**Volume per atom, elastic constant C13 and density of crystals of two elements from calculation**

Calculations with HSE06 in the unnamed plane-wave code supplied the volume per atom, elastic constant C13 and density shown here for 13 crystals of two elements.

| crystal | volume per atom (Å³) | C13 (GPa) | density (g/cm³) |
|---|---|---|---|
| Y2C (R-3m) | 23.06 | 25 | 4.6 |
| CdTe (R3m) | 35.36 | 26 | 5.6 |
| PtPb (NiAs type) | 22.02 | 73 | 15.2 |
| AlCu2 (I4/mmm) | 12.67 | 97 | 6.7 |
| IrSn (P6/mmm) | 19.60 | 93 | 13.2 |
| V3Mo (P4/mmm) | 13.58 | 231 | 7.6 |
| AuSi (NiAs type) | 17.87 | 74 | 10.5 |
| Pd3Se2 (R32) | 18.78 | 56 | 8.4 |
| Cu2Ir (CdI2 type) | 12.83 | 113 | 13.8 |
| La2Se3 (P-3m1) | 30.24 | 43 | 5.7 |
| Gd2C (R-3m) | 23.95 | 17 | 7.5 |
| Au4W (I4/m) | 16.93 | 167 | 19.1 |
| TaCu2 (P6/mmm) | 13.72 | 86 | 12.4 |

As a rule, though not always, the entries with a larger volume per atom show a lower elastic constant C13. CdTe and Gd2C run against this tendency: CdTe has the larger volume per atom of the two (35.36 Å³ against 23.95 Å³), yet its elastic constant C13 is higher (26 GPa against 17 GPa). Values of elastic constant C13 range from 17 GPa for Gd2C up to 231 GPa for V3Mo. Close in volume per atom, at 13.58 Å³ and 13.72 Å³, the crystals V3Mo and TaCu2 still differ markedly in elastic constant C13, with 231 GPa and 86 GPa.